The table below covers 12 crystals that contain gallium. Its columns give the density and volume per atom. None of these values was measured. They come from PBE calculations in SIESTA. These results say nothing about whether each crystal can be made. Some of them exist only on paper.

| crystal | structure | density (g/cm³) | volume per atom (Å³) |
|---|---|---|---|
| LaGaO3 | cubic perovskite | 7.0 | 12.14 |
| AlGa3SbAsP2 | R3m | 4.2 | 24.20 |
| GaSe | NiAs type | 5.5 | 22.27 |
| SrAl2Ga2 | Imm2 | 4.2 | 22.04 |
| Ga2AsN | P3m1 | 5.3 | 17.77 |
| GaInN2 | Pmn2_1 | 6.3 | 14.01 |
| AlGaSbAs | Pmm2 | 4.5 | 27.22 |
| Al2GaAs2P | P3m1 | 3.7 | 22.98 |
| GaIn4As2N3 | R3m | 5.9 | 20.34 |
| Ga2PN | R3m | 4.7 | 16.40 |
| YGaN2 | R-3m | 6.3 | 12.36 |
| AlGaSiO | P3m1 | 3.1 | 18.57 |

The largest volume per atom belongs to AlGaSbAs (27.22 Å³). The smallest volume per atom belongs to LaGaO3 (12.14 Å³). Crystals with a larger volume per atom tend to have a lower density. The tendency does not always hold. For AlGaSbAs the volume per atom is 27.22 Å³, for AlGaSiO it is 18.57 Å³. The density of AlGaSbAs is 4.5 g/cm³, which is higher than the 3.1 g/cm³ of AlGaSiO. For AlGaSbAs, each atom takes up more space than in AlGaSiO. Still, AlGaSbAs comes out denser. This is because its mean atomic mass, 73.35 u, is higher than the 35.20 u of AlGaSiO. Density is mean atomic mass over volume per atom, so this settles it. GaIn4As2N3 and Ga2PN are another exception. GaIn4As2N3 has the larger volume per atom (20.34 Å³ against 16.40 Å³). Yet its density is higher: 5.9 g/cm³ against 4.7 g/cm³. Compare mean atomic masses: 72.09 u for GaIn4As2N3 and 46.11 u for Ga2PN. The heavier atoms of GaIn4As2N3 explain why it is denser than Ga2PN, although its volume per atom is larger. Since density is mean atomic mass divided by volume per atom, nothing else is needed. The 5 crystals that contain aluminium have a mean volume per atom of 23.00 Å³. For the others the mean is 16.47 Å³.